For 9 crystals of space group P2_1/m that contain oxygen, we calculated transverse speed of sound, Young's modulus and Poisson's ratio with MACE-MPA-0 as implemented in MACE, and the results are collected below.

```
crystal   transverse speed of sound (km/s)  Young's modulus (GPa)  Poisson's ratio
Y2O3                                 2.588                  98.52           0.3816
LaScO3                               3.044                 114.16           0.3017
BeAl2O4                              4.894                 177.71           0.3112
BeAlGaO4                             4.043                 156.43           0.3220
Y2Si2O7                              3.846                 146.63           0.2662
Li4H3IO3                             1.925                  21.01           0.3164
TiVO4                                3.031                  68.04           0.3938
MnCrO4                               3.530                 141.20           0.2718
YCdBrO2                              1.840                  43.25           0.3395
```

Looking at the Young's modulus, BeAl2O4 sits at the top with 177.71 GPa, while Li4H3IO3 is at the bottom with 21.01 GPa. The Young's modulus and the transverse speed of sound move in the same direction for most of these crystals, with a higher Young's modulus generally meaning a higher transverse speed of sound. The tendency does not hold for Y2O3 and TiVO4. The Young's modulus is 98.52 GPa for Y2O3 and 68.04 GPa for TiVO4, while the transverse speed of sound is 2.588 km/s and 3.031 km/s respectively, so the transverse speed of sound of Y2O3 is lower.